The following table collects calculated values of the mean nearest-neighbour distance and net spin moment per atom for 10 crystals that contain iron. Each value was obtained with PBE, as implemented in VASP.

```
crystal     structure  mean nearest-neighbour distance (Å)  net moment per atom (μB)
FeNiO2           P2/m                               2.0899                       0.0
LuFe2B2        I4/mmm                               2.2087                       0.6
Fe4SbP           P4mm                               2.3459                       0.0
TmFe2SiGe        I4mm                               2.4486                       0.6
Fe3Ni3Si2        Pmmm                               2.4597                       0.8
FeNi             P2/m                               2.4927                       1.6
CdFeCo2        P4/mmm                               2.5184                       1.3
Fe2Pd3         I4/mmm                               2.6084                       1.4
MnFe3CoPd3       Pmm2                               2.6108                       1.9
BaFeSnTe4         I-4                               2.7837                       0.6
```

The mean nearest-neighbour distance ranges from 2.0899 Å for FeNiO2 to 2.7837 Å for BaFeSnTe4. In general, the net spin moment per atom rises with the mean nearest-neighbour distance, though not in every case. The tendency does not hold for BaFeSnTe4 and FeNi: BaFeSnTe4 has the larger mean nearest-neighbour distance, 2.7837 Å against 2.4927 Å, but a smaller net spin moment per atom, 0.6 μB against 1.6 μB.